Listed: maximum atomic spin moment and density of states near the Fermi level of 11 films that contain nickel, computed with LDA in VASP 6.6.1. A separate PBEsol relaxation preceded these calculations.

```
crystal	crystal structure	film	max. spin moment of an atom (μB)	DOS within 0.2 eV of the Fermi level (states/eV per atom)
Ni3Cu2O5(001)	–	10 Å, Cu at the surface	0.3	0.74
FeNi3Si4(001)	–	9 Å, Fe at the surface	0.4	0.54
NiCu(110)	P4/mmm	3.5 Å	0.4	1.85
NiPd3(001)	C2/c	4.4 Å	1.0	1.80
AlCoNiRu(110)	F-43m	8.1 Å	1.2	1.42
CoNi(11-20)	WC type	3.7 Å	1.9	1.82
FeNiB(010)	Ima2	10.0 Å	2.5	0.91
Fe2Ni(110)	Cmme	5.8 Å	2.7	1.37
Fe2NiPt(110)	Pmmm	4.2 Å	2.8	1.27
FeNi2Pt(110)	Pmmm	8.4 Å	2.9	1.20
MnGaNi2(100)	I4/mmm	3.7 Å	3.7	0.63
```

The highest density of states near the Fermi level is found for NiCu(110) (1.85 states/eV per atom), the lowest for FeNi3Si4(001) (0.54 states/eV per atom). The maximum atomic spin moment and the density of states near the Fermi level appear unrelated here.